The following table gives the calculated longitudinal speed of sound and bulk modulus for each of 12 crystals that contain vanadium. All values were obtained with PET-OMAD-S in UPET.

```
crystal  structure  longitudinal speed of sound (km/s)  bulk modulus (GPa)
NbVO5           Cc                                 6.2              105.30
TiV2Si6       C222                                 8.4              161.37
V3Ge         Pm-3n                                 6.1              174.24
TiVMoC2        R3m                                 7.4              228.65
VW           Fd-3m                                 4.8              230.58
VW       CsCl type                                 4.8              234.91
VMo3         Fm-3m                                 6.1              240.49
VAlRe2       F-43m                                 5.1              256.51
HfTiVN3       P3m1                                 7.0              260.88
ZrTiVN3      P-3m1                                 8.2              262.52
TaVN        P4/nmm                                 6.3              268.98
Ti3V2N5       R-3m                                 9.0              272.95
```

No clear tendency links the longitudinal speed of sound with the bulk modulus in this set of crystals. The mean bulk modulus is 266.33 GPa among the 4 crystals that contain nitrogen and 204.01 GPa among the rest.